Computed mean nearest-neighbour distance, work function and density of states near the Fermi level for sheets that contain tantalum

For 17 sheets that contain tantalum, I calculated the mean nearest-neighbour distance, work function and density of states near the Fermi level with PBE as implemented in CP2K. The results are collected in the following table.

<table>
<tr><th>crystal</th><th>mean nearest-neighbour distance (Å)</th><th>work function (eV)</th><th>DOS within 0.2 eV of the Fermi level (states/eV per atom)</th></tr>
<tr><td>TaNbS4</td><td>2.4745</td><td>6.1</td><td>0.770</td></tr>
<tr><td>Ta3Se2S4</td><td>2.5023</td><td>5.7</td><td>0.751</td></tr>
<tr><td>TaTe2</td><td>2.8164</td><td>4.3</td><td>0.733</td></tr>
<tr><td>TaNbSe2S2</td><td>2.5112</td><td>5.7</td><td>0.702</td></tr>
<tr><td>TiTa4S10</td><td>2.4580</td><td>6.0</td><td>0.655</td></tr>
<tr><td>TiTaTe2S2</td><td>2.5705</td><td>4.8</td><td>0.607</td></tr>
<tr><td>TaMoTe2S2</td><td>2.5678</td><td>4.5</td><td>0.605</td></tr>
<tr><td>ZrTaTe2S2</td><td>2.6208</td><td>4.8</td><td>0.566</td></tr>
<tr><td>Ta4MoS10</td><td>2.4544</td><td>5.9</td><td>0.494</td></tr>
<tr><td>TaNbSe2O2</td><td>2.2596</td><td>5.9</td><td>0.474</td></tr>
<tr><td>Ta4ReS10</td><td>2.4421</td><td>5.7</td><td>0.459</td></tr>
<tr><td>TaMoS4</td><td>2.4384</td><td>6.0</td><td>0.427</td></tr>
<tr><td>TaSnTe2S2</td><td>2.6452</td><td>5.1</td><td>0.349</td></tr>
<tr><td>Ta2SiTe2</td><td>2.6590</td><td>3.9</td><td>0.289</td></tr>
<tr><td>TaSbSe4</td><td>2.6350</td><td>5.2</td><td>0.173</td></tr>
<tr><td>TaNbPdS6</td><td>2.4219</td><td>5.7</td><td>0.160</td></tr>
<tr><td>TaNbPdSe6</td><td>2.5568</td><td>5.2</td><td>0.153</td></tr>
</table>

The work functions show no clear dependence on the densities of states near the Fermi level in this table. The density of states near the Fermi level ranges from 0.153 states/eV per atom for TaNbPdSe6 to 0.770 states/eV per atom for TaNbS4.